# Calculated mean nearest-neighbour distance and band gap for crystals that contain gallium

Here we look at 9 crystals that contain gallium. For each one the table gives mean nearest-neighbour distance and band gap, calculated with LDA using CP2K 2026.2.

| crystal | structure | mean nearest-neighbour distance (Å) | band gap (eV) |
|---|---|---|---|
| GaInB2N4 | Amm2 | 1.7162 | 2.0 |
| GaAlN2 | P4/mmm | 2.0565 | 0.9 |
| AlGaAsN | P222_1 | 2.0796 | 0.0 |
| GaN | NiAs type | 2.1198 | 1.0 |
| Ga3InAsP3 | P3m1 | 2.3789 | 0.6 |
| Ga3InAs4 | P3m1 | 2.4590 | 0.0 |
| Ga3SbAs4 | P3m1 | 2.4704 | 0.0 |
| Al4GaSb3P2 | R3m | 2.4745 | 0.3 |
| Mg4GaSb | R-3m | 2.7230 | 0.0 |

For most crystals here, the mean nearest-neighbour distance and the band gap change in opposite directions. A larger mean nearest-neighbour distance usually comes with a smaller band gap. Not every pair fits. Compare Al4GaSb3P2 (mean nearest-neighbour distance 2.4745 Å, band gap 0.3 eV) with AlGaAsN (mean nearest-neighbour distance 2.0796 Å, band gap 0.0 eV). The mean nearest-neighbour distance is larger for Al4GaSb3P2, and yet the band gap is larger. GaAlN2 has a mean nearest-neighbour distance of 2.0565 Å and AlGaAsN one of 2.0796 Å, so the two are nearly equal in this respect. Their band gap tells a different story: 0.9 eV for GaAlN2, 0.0 eV for AlGaAsN.